The lattice parameter c and minimum direct gap shown here for 8 crystals of space group C2 that contain oxygen come from RPBE calculations run in SIESTA 5.4.2.

<table>
<tr><th>crystal</th><th>c (Å)</th><th>minimum direct gap (eV)</th></tr>
<tr><td>Mg2C2S3O3</td><td>6.004</td><td>2.50</td></tr>
<tr><td>Si2SnO6</td><td>5.766</td><td>3.19</td></tr>
<tr><td>ZrSi2O6</td><td>5.896</td><td>5.43</td></tr>
<tr><td>Cu4SiCO6</td><td>5.889</td><td>1.46</td></tr>
<tr><td>Zr2GeO6</td><td>6.407</td><td>4.55</td></tr>
<tr><td>TiSi2O6</td><td>5.706</td><td>4.16</td></tr>
<tr><td>Si2GeO6</td><td>5.573</td><td>4.42</td></tr>
<tr><td>Ti2GeO6</td><td>6.108</td><td>3.63</td></tr>
</table>

- Knowing the lattice parameter c of a crystal here doesn't tell you much about its minimum direct gap.
- At 6.407 Å, the lattice parameter c of Zr2GeO6 is the largest lattice parameter c here. The smallest lattice parameter c is that of Si2GeO6, at 5.573 Å.
- The mean lattice parameter c is 5.766 Å across the 5 crystals that contain silicon, compared with 6.173 Å across the others.
- With a lattice parameter c of 5.896 Å for ZrSi2O6 and 5.889 Å for Cu4SiCO6, the two are almost level, yet their values of minimum direct gap differ clearly, at 5.43 eV and 1.46 eV.